Collected here are 9 crystals that contain cadmium together with their band gap and volume per atom, as calculated in SIESTA with PBEsol.

```
crystal,structure,band gap (eV),volume per atom (Å³)
Cd6Te5Se,P2/m,0.00,26.43
HgCdSe2,P3m1,0.00,28.90
CdHg4Te4S,Imm2,0.00,33.16
Cd2Si,antifluorite,0.00,21.59
Mg4CdS5,R3m,2.35,23.43
ZnCd6Hg3Te8Se2,C2,0.29,31.94
Mg2Cd3SeS4,R3m,1.68,24.84
Mg3CdI2N2,Cmm2,0.87,22.43
Cd4Ni,I4/mmm,0.00,21.00
```

Knowing the band gap of one of these crystals tells us little about its volume per atom. Averaged over the 3 crystals that contain mercury, the volume per atom comes to 31.33 Å³. For the remaining crystals the mean is 23.29 Å³. Of the crystals in the table, CdHg4Te4S has the largest volume per atom, at 33.16 Å³, while Cd4Ni has the smallest, at 21.00 Å³.